# Computed bulk modulus, volume per atom and formation energy of crystals that contain oxygen

Listed below are 9 crystals that contain oxygen. For each, the bulk modulus, volume per atom and formation energy were obtained by calculation with LDA in VASP.

\begin{tabular}{lrrrr}
\hline
crystal & structure & bulk modulus (GPa) & volume per atom (Å³) & formation energy (eV/atom) \\
\hline
TiSiO4 & Cmmm & 279.67 & 8.924 & -3.26 \\
SiPbO4 & Cmmm & 219.20 & 10.581 & -1.98 \\
Ba2TiRuO6 & P4/mmm & 202.22 & 12.272 & -2.88 \\
ScInO3 & R3c & 189.44 & 11.871 & -2.91 \\
BaSrZr2O6 & Fm-3m & 175.76 & 14.118 & -3.67 \\
Mg4CdO5 & Immm & 169.84 & 9.862 & -2.70 \\
NaLiTa2O6 & Cmmm & 163.67 & 11.328 & -2.97 \\
Ba2ZrPbO6 & Fm-3m & 155.21 & 14.719 & -2.92 \\
Cs4WTeO6 & P3 & 26.57 & 24.975 & -1.88 \\
\hline
\end{tabular}

The volume per atom and the bulk modulus tend to move in opposite directions across the table. Of Ba2TiRuO6 and Mg4CdO5, it is Ba2TiRuO6 that has the larger volume per atom (12.272 Å³, against 9.862 Å³ for Mg4CdO5). Its bulk modulus, however, is higher: 202.22 GPa against 169.84 GPa. Of all crystals listed, TiSiO4 has the highest bulk modulus (279.67 GPa) and Cs4WTeO6 the lowest (26.57 GPa).